Band gaps of crystals that contain bromine

This table contains 18 crystals that contain bromine. Their band gaps were not taken from experiment but calculated with PBE in GPAW 26.7.0. These calculations were performed on structures that had already been relaxed at the PBEsol level. No calculation is required for the mean atomic mass, which is fixed by the formula.

```
crystal      structure  mean atomic mass (u)  band gap (eV)
LiBr          wurtzite                    43            5.0
CsBrF6             R-3                    41            4.0
CsInBrCl          P4mm                    91            2.6
Sr2BBrN2          R-3m                    49            2.5
AuBr          I4_1/amd                   138            2.0
Cs2Pb2IBr5        Cmmm                   121            1.5
Cs2Pb2I3Br3       Cmmm                   130            1.3
Rb4TiPtBr12      P-3m1                    86            1.3
RbPbI2Br        P4/mmm                   125            1.2
Ag2BrCl           R-3m                    83            0.7
Cs2GeSnBr6        P4/m                    94            0.3
Cs2YAgBr6       P4/mmm                    94            0.2
FeBiBr          Pmn2_1                   115            0.0
NbMoBr2N2        P-6m2                    63            0.0
RbTiPBr2         P-6m2                    65            0.0
Fe2AsBr          P-6m2                    67            0.0
CrCoBr4           Cmmm                    72            0.0
NbWBr2N2         P-6m2                    77            0.0
```

Within this set of crystals, the band gap cannot be inferred from the mean atomic mass, since no clear connection between the two is present.